**Values of mean nearest-neighbour distance, surface energy and density of states near the Fermi level in films with (001) faces**

The table lists the mean nearest-neighbour distance, surface energy and density of states near the Fermi level of 7 films with (001) faces, calculated with PBE in CP2K 2026.2.

| crystal | crystal structure | film | mean nearest-neighbour distance (Å) | surface energy (J/m²) | DOS within 0.2 eV of the Fermi level (states/eV per atom) |
|---|---|---|---|---|---|
| Co2C(001) | Pnnm | 4.2 Å | 1.84 | 2.827 | 1.832 |
| HfTi2N3(001) | Immm | 18.3 Å | 2.13 | 2.665 | 0.430 |
| TiTa2C3(001) | Immm | 9.4 Å | 2.15 | 3.772 | 0.360 |
| NiSi(001) | Pnma | 8.3 Å | 2.28 | 1.881 | 0.474 |
| ZrNi(001) | Cmcm | 4.0 Å | 2.50 | 1.801 | 1.092 |
| WSiGe(001) | Cmcm | 9.2 Å | 2.56 | 1.901 | 0.615 |
| WMo(001) | Imma | 8.9 Å | 2.68 | 3.085 | 0.871 |

There is no clear relation between mean nearest-neighbour distance and surface energy in this table. The mean nearest-neighbour distance of HfTi2N3(001) (2.13 Å) is close to that of TiTa2C3(001) (2.15 Å). Their surface energies, 2.665 J/m² and 3.772 J/m², are not.